Mean nearest-neighbour distance, work function and surface energy of films with (11-20) faces

For 9 films with (11-20) faces, the mean nearest-neighbour distance, work function and surface energy were calculated with PBE, using Quantum ESPRESSO. The results are gathered in the table below.

```json
[
  {"crystal": "Hf2Ti2CN3(11-20)", "crystal structure": "R-3m", "film": "7.8 Å", "mean nearest-neighbour distance (Å)": 2.10, "work function (eV)": 3.346, "surface energy (J/m²)": 2.81},
  {"crystal": "ZrHf3(11-20)", "crystal structure": "P-6m2", "film": "9.6 Å", "mean nearest-neighbour distance (Å)": 3.04, "work function (eV)": 3.192, "surface energy (J/m²)": 1.79},
  {"crystal": "Sc2Al(11-20)", "crystal structure": "P6_3/mmc", "film": "4.9 Å", "mean nearest-neighbour distance (Å)": 2.92, "work function (eV)": 3.399, "surface energy (J/m²)": 1.21},
  {"crystal": "NbWCN(11-20)", "crystal structure": "P3m1", "film": "5.9 Å", "mean nearest-neighbour distance (Å)": 2.09, "work function (eV)": 4.291, "surface energy (J/m²)": 3.14},
  {"crystal": "ZrNb3C4(11-20)", "crystal structure": "R-3m", "film": "4.8 Å", "mean nearest-neighbour distance (Å)": 2.18, "work function (eV)": 3.777, "surface energy (J/m²)": 3.19},
  {"crystal": "HfNbN2(11-20)", "crystal structure": "P-6m2", "film": "6.1 Å", "mean nearest-neighbour distance (Å)": 2.10, "work function (eV)": 3.943, "surface energy (J/m²)": 2.28},
  {"crystal": "Bi(11-20)", "crystal structure": "R-3m", "film": "11.4 Å", "mean nearest-neighbour distance (Å)": 3.01, "work function (eV)": 4.237, "surface energy (J/m²)": 0.35},
  {"crystal": "NiPdBi2(11-20)", "crystal structure": "P-3m1", "film": "8.5 Å", "mean nearest-neighbour distance (Å)": 2.68, "work function (eV)": 4.302, "surface energy (J/m²)": 0.69},
  {"crystal": "CuPt(11-20)", "crystal structure": "WC type", "film": "5.5 Å", "mean nearest-neighbour distance (Å)": 2.56, "work function (eV)": 5.124, "surface energy (J/m²)": 1.80}
]
```

The mean nearest-neighbour distance of ZrHf3(11-20), 3.04 Å, is the largest in the table, while that of NbWCN(11-20), 2.09 Å, is the smallest. The mean nearest-neighbour distance and the surface energy tend to move in opposite directions: where the mean nearest-neighbour distance is larger, the surface energy is mostly lower. The tendency is not without exceptions. Compare ZrHf3(11-20) with NiPdBi2(11-20): the mean nearest-neighbour distance of ZrHf3(11-20), 3.04 Å, is larger than the 2.68 Å of NiPdBi2(11-20), and yet the surface energy of ZrHf3(11-20), 1.79 J/m², is higher than that of NiPdBi2(11-20), 0.69 J/m². ZrHf3(11-20) and Bi(11-20) have nearly the same mean nearest-neighbour distance (3.04 Å and 3.01 Å), but clearly different surface energies: 1.79 J/m² and 0.35 J/m².